### Calculated change in volume per atom and distance to the site's neighbours of point defects in crystals that contain arsenic

The following table gives 9 point defects in crystals that contain arsenic together with their change in volume per atom and distance to the site's neighbours, as obtained from HSE06 calculations run in the unnamed plane-wave code.

| crystal | crystal structure | defect | change in volume (%) | mean distance to neighbours (Å) |
|---|---|---|---|---|
| In8As5N3 | I-4m2 | Te-doped, cell of 32 atoms | 1.84 | 2.78 |
| BaCu4As2 | R-3m | Sn-doped, cell of 28 atoms | 2.10 | 2.67 |
| Zn2Si2As3P | C2 | Te-doped, cell of 32 atoms | 2.48 | 2.63 |
| SrCuAs | P6_3/mmc | 6.25% Sn | 1.23 | 2.58 |
| In7As4P3 | R3 | Si-doped, cell of 28 atoms | 0.61 | 2.57 |
| Hf4BiAsP2 | P-6m2 | Ta-doped, cell of 32 atoms | -0.68 | 2.48 |
| Al4Ga3As4N3 | Imm2 | 25% Si | -0.34 | 2.46 |
| Zn2GeSnAs4 | I-4 | Si-doped, cell of 40 atoms | -1.65 | 2.39 |
| Ga5InBAs7 | R3m | 5% Be | -1.21 | 2.28 |

A larger distance to the site's neighbours and a larger change in volume per atom tend to go together in these crystals, even if not every crystal fits the pattern. Look at Te-doped In8As5N3 and Te-doped Zn2Si2As3P to see that the rule is not strict: Te-doped In8As5N3 has a larger distance to the site's neighbours (2.78 Å against 2.63 Å), but a smaller change in volume per atom (1.84 % against 2.48 %). The distance to the site's neighbours ranges from 2.28 Å for Ga5InBAs7 with 5% Be up to 2.78 Å for Te-doped In8As5N3.